For 16 crystals of three elements, volume per atom, maximum zone-centre phonon frequency without LO shift and minimum direct gap were calculated with r2SCAN in the unnamed plane-wave code and are tabulated below.

```
crystal	structure	volume per atom (Å³)	max. phonon at Γ, no LO shift (cm⁻¹)	minimum direct gap (eV)
Li2SO4	Fddd	10.019	1166.7	7.019
TiSiO4	I-4m2	10.010	809.6	2.817
SiSn3O8	Cmmm	10.908	812.5	2.109
HfGeO4	P2_1/c	10.863	812.7	3.326
AlGa3P4	P-43m	20.337	434.3	1.943
ScAgSe2	I-42d	27.648	281.3	2.250
Na3NbSe4	I-43m	25.937	301.4	1.581
Ca4Bi2O	I4/mmm	26.446	316.3	1.478
Si7GeC8	Pm	10.523	915.2	2.412
InCu7O4	C2/m	14.139	656.6	0.695
TlBiSe2	R-3m	30.158	147.8	0.464
ScAlN2	Pna2_1	12.122	744.6	3.467
MgWO4	P2/c	10.928	921.2	3.879
Bi2SO2	Pnnm	18.060	546.6	1.646
NbSbO4	Pnna	13.815	917.0	3.035
CaCO3	R-3c	12.260	1443.4	5.910
```

Crystals whose minimum direct gap is larger tend to have a higher maximum zone-centre phonon frequency without LO shift as well. An exception: ScAgSe2 has the larger minimum direct gap (2.250 eV against 0.695 eV for InCu7O4) but a lower maximum zone-centre phonon frequency without LO shift (281.3 cm⁻¹ against 656.6 cm⁻¹). Of all entries, Li2SO4 has the largest minimum direct gap, at 7.019 eV, and TlBiSe2 the smallest, at 0.464 eV. For the 3 entries that contain bismuth, the mean minimum direct gap comes to 1.196 eV, compared with 3.111 eV for the rest.